For 13 crystals of three elements, the Fermi velocity and density of states near the Fermi level were calculated with PBEsol, using FLEUR MaX-R8.1, and the results are collected in the following table. Prior to these calculations, all structures were relaxed with PBE.

| crystal | structure | mean Fermi velocity (×10⁵ m/s) | DOS within 0.2 eV of the Fermi level (states/eV per atom) |
|---|---|---|---|
| Hf2TeN | Pmm2 | 3.6 | 0.485 |
| ZrWC2 | R-3m | 5.8 | 0.293 |
| ZrSiN2 | P4/mmm | 7.2 | 0.418 |
| TiNbGe2 | Cmmm | 4.0 | 0.550 |
| Mn2TeO | P3m1 | 2.6 | 0.609 |
| Cu2AgSn | F-43m | 11.2 | 0.236 |
| TaWC | P3m1 | 6.6 | 0.335 |
| TaVN2 | P-3m1 | 2.8 | 0.435 |
| VMoAs2 | P-3m1 | 3.2 | 0.587 |
| Hf2CuPt | P4/mmm | 3.5 | 0.768 |
| ZrHf2Nb | Pmm2 | 3.0 | 1.212 |
| VWN2 | Imm2 | 3.9 | 0.518 |
| ZrHfSi2 | Cmmm | 4.4 | 0.476 |

Of the crystals listed, ZrHf2Nb has the highest density of states near the Fermi level, at 1.212 states/eV per atom, and Cu2AgSn the lowest density of states near the Fermi level, at 0.236 states/eV per atom. A higher density of states near the Fermi level is, for the most part, accompanied by a lower Fermi velocity. TiNbGe2 departs from this tendency. Its density of states near the Fermi level is higher than that of TaVN2 (0.550 states/eV per atom against 0.435 states/eV per atom), yet its Fermi velocity is higher (4.0 ×10⁵ m/s against 2.8 ×10⁵ m/s). A similar exception is presented by ZrSiN2 and ZrWC2. Of the two, ZrSiN2 has the higher density of states near the Fermi level (0.418 states/eV per atom and 0.293 states/eV per atom, respectively), while its Fermi velocity of 7.2 ×10⁵ m/s is nonetheless higher than the value of 5.8 ×10⁵ m/s obtained for ZrWC2. The 4 crystals that contain hafnium have a mean density of states near the Fermi level of 0.735 states/eV per atom, compared with 0.442 states/eV per atom for the remainder.